# Table of lattice parameter a, density of states near the Fermi level, lattice parameter b and formation energy for crystals of space group Pmmm that contain aluminium

The table below lists the lattice parameter a, density of states near the Fermi level, lattice parameter b and formation energy of 7 crystals of space group Pmmm that contain aluminium, as calculated with r2SCAN in GPAW 26.7.0.

```
crystal,a (Å),DOS within 0.2 eV of the Fermi level (states/eV per atom),b (Å),formation energy (eV/atom)
Ti3Al5,3.903,0.53,4.02,-0.4586
Nb3Al5,3.870,0.49,4.04,-0.3730
Al5W3,3.518,0.46,4.23,0.0104
NbAlCuRu,3.099,0.45,4.25,-0.2845
Ta3Al5,3.855,0.45,4.06,-0.2723
AlCuAgPt,3.587,0.34,3.89,-0.3652
AlNiAgPt,3.702,0.28,3.77,-0.3735
```

In general, a larger lattice parameter b goes together with a higher formation energy. Not every pair follows this pattern. For Ti3Al5 the lattice parameter b is 4.02 Å and for AlCuAgPt it is 3.89 Å, so Ti3Al5 has the larger lattice parameter b, yet the formation energy of Ti3Al5, -0.4586 eV/atom, is lower than the -0.3652 eV/atom of AlCuAgPt. The highest formation energy is found for Al5W3 and the lowest for Ti3Al5.